So far I have finished 10 crystals of two elements. The table shows their Poisson's ratio, longitudinal speed of sound, elastic constant C11 and transverse speed of sound, all calculated with revTPSS in VASP.

```
crystal    structure  Poisson's ratio  longitudinal speed of sound (km/s)  C11 (GPa)  transverse speed of sound (km/s)
CuI      zinc blende             0.36                                 3.3      54.61                             1.541
Sn3As4         P-43m             0.27                                 3.5      60.92                             2.002
ScBi       rock salt             0.28                                 3.7     153.08                             2.048
CuCl     zinc blende             0.45                                 3.8      60.39                             1.115
InAs     zinc blende             0.30                                 4.0      74.89                             2.127
Ge3As4         P-43m             0.26                                 4.2      84.34                             2.383
InN        rock salt             0.25                                 6.2     298.21                             3.529
Si3Sn          P-4m2             0.25                                 6.2     144.24                             3.573
BeNi       CsCl type             0.27                                 7.2     275.36                             4.015
Si3Ge          P-4m2             0.22                                 7.3     174.71                             4.346
```

On the whole, a higher transverse speed of sound is mostly found in the crystals whose elastic constant C11 is higher. I note an exception in ScBi compared with Ge3As4: its elastic constant C11 is higher (153.08 GPa versus 84.34 GPa), while its transverse speed of sound is lower (2.048 km/s versus 2.383 km/s). The elastic constant C11 ranges from 54.61 GPa for CuI to 298.21 GPa for InN.